# On the mean nearest-neighbour distance, electron affinity and minimum direct gap of films with (110) faces

For 10 films with (110) faces, mean nearest-neighbour distance, electron affinity and minimum direct gap were calculated with PBEsol in the unnamed plane-wave code and are tabulated below.

| crystal | crystal structure | film | mean nearest-neighbour distance (Å) | electron affinity (eV) | minimum direct gap (eV) |
|---|---|---|---|---|---|
| InAs(110) | – | 11 Å, As at the surface | 2.62 | 4.23 | 0.635 |
| Mg2SbN3(110) | Cmc2_1 | 5.1 Å | 1.97 | 4.43 | 0.830 |
| YScInN3(110) | I4mm | 9.4 Å | 2.23 | 2.88 | 0.862 |
| CuCl(110) | zinc blende | 9.4 Å | 2.24 | 4.11 | 1.136 |
| Cd2TeSe(110) | – | 9 Å, Se at the surface | 2.66 | 4.33 | 1.155 |
| CuI(110) | zinc blende | 19.0 Å | 2.54 | 3.19 | 1.421 |
| CdTe(110) | zinc blende | 6.9 Å | 2.77 | 3.74 | 1.515 |
| ZnTe(110) | zinc blende | 10.7 Å | 2.59 | 3.42 | 1.723 |
| Sr2SnO4(110) | Cmce | 5.2 Å | 2.12 | 2.27 | 2.299 |
| ZnMoO4(110) | P2/c | 10.8 Å | 1.82 | 5.81 | 2.522 |

Of all entries, ZnMoO4(110) has the largest minimum direct gap, at 2.522 eV, and InAs(110) the smallest, at 0.635 eV. Across these crystals, the mean nearest-neighbour distance says little about the minimum direct gap.